The following table gathers calculated ionisation energy, surface energy, electron affinity and minimum direct gap for 11 films that contain arsenic. The calculations were performed in the unnamed code at the PBE level.

```
crystal               crystal structure    film  ionisation energy (eV)  surface energy (J/m²)  electron affinity (eV)  minimum direct gap (eV)
Al2Ga2AsP3(010)                      Cm   5.9 Å                     5.5                  0.820                   4.977                      0.5
AlGa2In3As3P3(10-10)               P31m   6.2 Å                     5.3                  0.443                   4.397                      1.2
Al2GaAsP2(010)                     Imm2   5.9 Å                     5.3                  0.952                   4.922                      0.8
Al3AsN2(100)                       Imm2   8.2 Å                     5.2                  0.879                   3.712                      1.6
InAs(110)                   zinc blende   4.4 Å                     5.1                  0.361                   3.603                      1.5
AlGaBAs3(11-20)                    P3m1   7.7 Å                     5.1                  0.458                   4.276                      1.0
AlGaInAs3(010)                     Imm2   6.2 Å                     5.0                  0.599                   4.679                      0.9
Ga3As2P(010)                       Imm2  18.0 Å                     5.0                  0.570                   4.003                      1.0
GaIn5As6(010)                        Cm  13.0 Å                     4.8                  0.457                   4.334                      0.5
AlIn2As2N(100)                     Imm2   7.7 Å                     4.8                  0.266                   4.628                      0.2
CdAs(001)                          Pbca   4.1 Å                     4.6                  0.343                   3.491                      1.2
```

There is a general tendency for the minimum direct gap to be smaller in those crystals whose electron affinity is larger. The tendency does not hold for AlGaInAs3(010) and GaIn5As6(010). Although the electron affinity of AlGaInAs3(010) is larger (4.679 eV as against 4.334 eV), its minimum direct gap of 0.9 eV is larger than the 0.5 eV of GaIn5As6(010). AlGaInAs3(010) and AlIn2As2N(100) have almost the same electron affinity (4.679 eV and 4.628 eV), but clearly different minimum direct gaps: 0.9 eV and 0.2 eV. The minimum direct gap is largest for Al3AsN2(100), with 1.6 eV, and smallest for AlIn2As2N(100), with 0.2 eV.